Each of the 8 crystals that contain cadmium below was calculated with revPBE in SIESTA 5.4.2, and the table gives the resulting longitudinal speed of sound, Poisson's ratio and transverse speed of sound.

```
crystal         longitudinal speed of sound (km/s)  Poisson's ratio  transverse speed of sound (km/s)
MgCdSeS (Pmm2)                                4.24             0.34                             2.103
CdPbSe2 (R-3m)                                3.29             0.31                             1.729
CdAg (WC type)                                3.31             0.35                             1.587
CdPbTe2 (R-3m)                                2.95             0.30                             1.565
CdPd (WC type)                                3.50             0.38                             1.551
CaCdSeS (Pmm2)                                3.76             0.40                             1.538
CdHgSeS (Pmm2)                                3.24             0.36                             1.506
CdAu (WC type)                                2.97             0.38                             1.285
```

Of the crystals in the table, CaCdSeS has the highest Poisson's ratio, 0.40, and CdPbTe2 the lowest, 0.30. In most cases a crystal whose Poisson's ratio is higher than another's has a transverse speed of sound that is lower. This does not hold for MgCdSeS against CdPbTe2. With 0.34 its Poisson's ratio is higher than the 0.30 of CdPbTe2, but its transverse speed of sound is higher: 2.103 km/s compared with 1.565 km/s.